Calculated with PW91 in FLEUR MaX-R8.1, the effective electron mass and band gap of 9 crystals that contain fluorine are collected in the table below. Before these calculations, all structures were relaxed with PBE. Unlike the other columns, the mean atomic mass comes from the formula rather than from the calculations.

```
crystal	structure	electron mass (mₑ)	mean atomic mass (u)	band gap (eV)
CsAuF2	R-3m	0.545	91.97	0.384
Ba2NF	P-3m1	0.695	76.92	1.580
CdF2	rutile	0.435	50.14	2.915
CdPbF4	P4/mmm	0.501	65.93	2.946
CsNaF2	R-3m	0.444	48.47	5.526
CsKF2	R-3m	0.467	52.50	5.670
MgF2	rutile	0.531	20.77	6.858
CaF2	fluorite	0.553	26.02	7.169
K2SiF6	Fm-3m	0.580	24.47	7.285
```

Crystals with a higher mean atomic mass mostly have a smaller band gap. Compare CdPbF4 and CdF2. Although the mean atomic mass of CdPbF4 is higher (65.93 u against 50.14 u), its band gap (2.946 eV) is larger than the 2.915 eV of CdF2. At 7.285 eV, the band gap of K2SiF6 is the largest in the set. That of CsAuF2, 0.384 eV, is the smallest.